# Results for point defects in crystals that contain magnesium: maximum atomic spin moment and gap between filled and empty levels

The following table summarises maximum atomic spin moment and gap between filled and empty levels for 20 point defects in crystals that contain magnesium. The values were computed in GPAW at the r2SCAN level.

| crystal | crystal structure | defect | max. spin moment of an atom (μB) | gap between filled and empty levels (eV) |
|---|---|---|---|---|
| Mg2SeS | P3m1 | Bi-doped, cell of 32 atoms | 0.26 | 0.000 |
| CaMgC2O6 | R-3 | Al-doped, cell of 40 atoms | 0.19 | 0.382 |
| MgZn2O3 | P-3m1 | Zn vacancy, cell of 23 atoms | 0.20 | 0.000 |
| Mg3In2SiO8 | Cm | In vacancy (site 1 of 2), cell of 27 atoms | 0.45 | 0.078 |
| Mg3Se2S | I-4m2 | 10% Sb | 0.27 | 0.738 |
| Na2MgC2O6 | R-3 | Pb-doped, cell of 44 atoms | 0.14 | 1.053 |
| MgTe | wurtzite | Sb-doped, cell of 36 atoms | 0.23 | 0.000 |
| K2MgZnF6 | Fm-3m | 14.3% Tl | 0.33 | 0.539 |
| MgZn5O6 | C222 | Zn vacancy (site 3 of 3), cell of 23 atoms | 0.27 | 0.000 |
| MgTiO3 | R-3 | 8.33% P | 0.32 | 1.128 |
| MgSiAs2 | I-42d | Ge-doped, cell of 32 atoms | 0.15 | 0.514 |
| MgZn3O4 | P3m1 | Mn-doped, cell of 32 atoms | 4.33 | 0.377 |
| MgCO3 | R-3c | Co-doped, cell of 40 atoms | 2.64 | 1.869 |
| MgMoO4 | P2/c | 6.25% P | 0.75 | 0.520 |
| Mg3Te2Se | I-4m2 | 16.7% Mn | 4.31 | 2.378 |
| Mg4SiSnO8 | F-43m | Mg vacancy, cell of 27 atoms | 0.33 | 0.000 |
| Mg6ZnO7 | C2/m | Sb-doped, cell of 42 atoms | 0.19 | 0.636 |
| Mg4ZnCdO6 | Pm | Mg vacancy (site 2 of 4), cell of 23 atoms | 0.26 | 0.000 |
| CaMgF4 | P4/mmm | Na-doped, cell of 24 atoms | 0.07 | 0.000 |
| MgSiP2O8 | Amm2 | P vacancy (site 1 of 2), cell of 23 atoms | 0.62 | 0.000 |

The maximum atomic spin moment and the gap between filled and empty levels do not appear to be related in any clear way here. The 3 crystals that contain carbon have a mean gap between filled and empty levels of 1.101 eV, the others one of 0.406 eV.